For 10 crystals of space group Pmm2, mean nearest-neighbour distance, formation energy and density were calculated with PET-OMat-S using UPET. The results are tabulated below.

| crystal | mean nearest-neighbour distance (Å) | formation energy (eV/atom) | density (g/cm³) |
|---|---|---|---|
| CoNiIrRuSi8 | 2.366 | -0.401 | 6.17 |
| Y2ScAlN4 | 2.102 | -1.486 | 4.36 |
| Al4SbPN2 | 2.147 | -0.555 | 3.63 |
| NiCuAuSn | 2.670 | -0.030 | 11.61 |
| HfW3C2N2 | 2.144 | -0.281 | 14.78 |
| Cu3TeSe | 2.515 | -0.072 | 7.19 |
| Al5NiRh2 | 2.515 | -0.592 | 5.84 |
| Hf3Ti2Ta3Si8 | 2.624 | -0.388 | 8.87 |
| Hf2Ti3W3Si8 | 2.603 | -0.292 | 8.44 |
| Zr3Ag3Au2 | 2.912 | -0.144 | 10.60 |

The highest formation energy is found for NiCuAuSn and the lowest formation energy for Y2ScAlN4, at -0.030 eV/atom and -1.486 eV/atom. A higher density generally goes with a higher formation energy in this set. HfW3C2N2 departs from this. Its density is higher than that of Cu3TeSe (14.78 g/cm³ against 7.19 g/cm³), yet its formation energy is lower (-0.281 eV/atom against -0.072 eV/atom). The mean formation energy is -0.878 eV/atom for the 3 crystals that contain aluminium and -0.230 eV/atom for the remainder.